## Mean nearest-neighbour distance, maximum zone-centre phonon frequency without LO shift and formation energy of crystals of space group R-3m that contain tellurium

For 11 crystals of space group R-3m that contain tellurium, the table gives mean nearest-neighbour distance, maximum zone-centre phonon frequency without LO shift and formation energy as calculated with SevenNet-l3i5 in SevenNet 0.13.0.

\begin{tabular}{lrrr}
\hline
crystal & mean nearest-neighbour distance (Å) & max. phonon at Γ, no LO shift (cm⁻¹) & formation energy (eV/atom) \\
\hline
Pd3Bi2Te2 & 2.788 & 218.55 & -0.3047 \\
Ge2TeS3 & 2.513 & 305.86 & -0.0979 \\
ZnPbTe2 & 3.014 & 110.91 & -0.2607 \\
InAuTe2 & 2.976 & 99.81 & -0.1530 \\
Eu2TeSe & 3.153 & 108.97 & -1.8431 \\
Zr2TeS3 & 2.640 & 312.03 & -1.3468 \\
Sn5Te2S3 & 3.005 & 209.01 & -0.3478 \\
Sc2GeTe2Se2 & 2.685 & 298.03 & -0.6163 \\
AlInTe2 & 2.986 & 214.75 & -0.3042 \\
Li2Pd3TeO8 & 1.992 & 618.85 & -0.8929 \\
MnNiTe2 & 2.673 & 209.41 & -0.0751 \\
\hline
\end{tabular}

As a rule, a higher maximum zone-centre phonon frequency without LO shift goes with a smaller mean nearest-neighbour distance in this table. Pd3Bi2Te2 runs against this: its maximum zone-centre phonon frequency without LO shift is higher than that of MnNiTe2 (218.55 cm⁻¹ against 209.41 cm⁻¹), yet its mean nearest-neighbour distance, 2.788 Å, is larger than the 2.673 Å of MnNiTe2.